Results for crystals that contain antimony: mean nearest-neighbour distance and density

For 19 crystals that contain antimony we calculated the mean nearest-neighbour distance and density with PBEsol in VASP 6.6.1, and the results are in the table below. Keep in mind that the mean atomic mass is worked out from the formula alone.

```
crystal       structure  mean nearest-neighbour distance (Å)  mean atomic mass (u)  density (g/cm³)
SrHfNi2Sb2          R3m                                2.592                 104.5              8.1
Lu2CoPtSb2          R3m                                2.668                 141.2             11.2
In4SbP3             R3m                                2.575                  84.2              5.1
Al2Ga2Sb3P         P3m1                                2.540                  73.7              4.6
FeSb2              Pnnm                                2.525                  99.8              8.6
Ir7Sb             Fm-3m                                2.750                 183.4             20.7
Ag12Sn3Sb          Pmm2                                2.918                 110.8             10.1
Mg3SbP             Cmme                                2.623                  45.1              3.1
Al2In5Sb2As5        R3m                                2.588                  89.0              5.2
CuAg3Sb4S8           Pm                                2.425                  70.7              5.4
La4Bi3Sb          Pm-3m                                3.264                 163.0              7.8
GaIn7Sb8          P-4m2                                2.796                 115.5              5.7
Sb4Se3SI4            Pm                                2.790                 105.3              5.3
AlGa2SbP4         P-4m2                                2.404                  51.5              3.8
GeSb2Se4           R-3m                                2.754                  90.3              6.4
Fe2SbAsS2          P2_1                                2.256                  62.1              6.9
SrSbH               R3m                                2.139                  70.1              4.6
ZnSb             P6/mmm                                2.759                  93.6              6.8
CoNiSb2            P4mm                                2.512                  90.3              9.1
```

On the whole, the mean atomic mass and the mean nearest-neighbour distance go up together: a higher mean atomic mass tends to come with a larger mean nearest-neighbour distance. The trend breaks for CoNiSb2 and Mg3SbP. CoNiSb2 has a mean atomic mass of 90.3 u and Mg3SbP one of 45.1 u, yet the mean nearest-neighbour distance is 2.512 Å for CoNiSb2 and 2.623 Å for Mg3SbP, so smaller for CoNiSb2.